For 9 crystals that contain sodium, lattice thermal conductivity at 300 K, volume per atom and formation energy were computed with UPET 0.3.1 at the PET-OMat-S level and are collected below. The mean atomic mass is not a calculated result but follows from the formula.

\begin{tabular}{lrrrrr}
\hline
crystal & structure & lattice thermal conductivity at 300 K (W/(m K)) & mean atomic mass (u) & volume per atom (Å³) & formation energy (eV/atom) \\
\hline
NaBiTe2 & R-3m & 0.9 & 122 & 33.662 & -0.541 \\
NaMgAs & P4/nmm & 1.9 & 41 & 23.423 & -0.631 \\
NaS & P6\_3/mmc & 1.3 & 28 & 22.605 & -0.851 \\
NaInS2 & R-3m & 2.1 & 50 & 21.611 & -0.879 \\
NaMgP & P4/nmm & 2.1 & 26 & 21.584 & -0.631 \\
NaLi2Bi & Heusler & 1.7 & 61 & 21.553 & -0.484 \\
NaAlSi & half-Heusler & 6.9 & 26 & 20.746 & 0.077 \\
NaLi2Sb & Heusler & 3.4 & 40 & 19.946 & -0.579 \\
NaIrS2 & P-3m1 & 14.2 & 70 & 18.425 & -0.707 \\
\hline
\end{tabular}

Among all entries, NaIrS2 has the highest lattice thermal conductivity at 300 K at 14.2 W/(m K), while NaBiTe2 has the lowest at 0.9 W/(m K). The data show a tendency for lattice thermal conductivity at 300 K to be lower where volume per atom is larger. This does not hold for NaInS2 and NaLi2Bi: NaInS2 has the larger volume per atom (21.611 Å³ against 21.553 Å³), but its lattice thermal conductivity at 300 K is higher (2.1 W/(m K) against 1.7 W/(m K)).